**A worked example: formation energy, degree of spin polarisation near the Fermi level and net spin moment per atom in crystals that contain iron**

Each row of the table is one of 14 crystals that contain iron, and the columns give the formation energy, degree of spin polarisation near the Fermi level and net spin moment per atom. These values were obtained by calculation with PBE in Quantum ESPRESSO.

| crystal | formation energy (eV/atom) | degree of spin polarisation (%) | net moment per atom (μB) |
|---|---|---|---|
| Fe2Ni3Pt3 (C2/m) | -0.1032 | 58 | 1.081 |
| FeCoNiPd (Pmmm) | -0.0290 | 62 | 1.402 |
| FeNiB (Fmmm) | -0.2451 | 20 | 0.660 |
| FeCoPd2 (F-43m) | 0.0905 | 70 | 1.368 |
| FeNi6 (C2/m) | -0.0332 | 74 | 0.940 |
| InFePd6 (P4/mmm) | -0.2671 | 19 | 0.554 |
| KScFe2O4 (P4/mmm) | -1.8254 | 57 | 0.782 |
| ZnFeNiAu (Pmm2) | 0.0597 | 62 | 0.824 |
| FeNi2Pt (P3m1) | -0.0074 | 69 | 1.117 |
| Fe5CuRh4 (P4/m) | 0.0003 | 77 | 1.962 |
| MnFe3B4 (Pm) | -0.4056 | 63 | 0.702 |
| YFe2ReSi2 (Cmmm) | -0.4458 | 29 | 0.560 |
| FeNi3 (Pmmn) | -0.0789 | 64 | 1.175 |
| FeNiPt2 (Pmmm) | -0.2003 | 51 | 1.095 |

- Scanning the formation energy column, you will find the largest value for FeCoPd2, at 0.0905 eV/atom, and the smallest for KScFe2O4, at -1.8254 eV/atom.
- Sort the rows by net spin moment per atom and the formation energy mostly climbs along with it, so a larger net spin moment per atom usually means a higher formation energy.
- FeNi3 and ZnFeNiAu run against this tendency. FeNi3 has the larger net spin moment per atom of the two (1.175 μB and 0.824 μB), while its formation energy is lower (-0.0789 eV/atom and 0.0597 eV/atom).
- A second case worth looking at involves KScFe2O4 and InFePd6. Here KScFe2O4 has the larger net spin moment per atom, with 0.782 μB against 0.554 μB for InFePd6. Its formation energy, however, is lower, at -1.8254 eV/atom compared with -0.2671 eV/atom for InFePd6.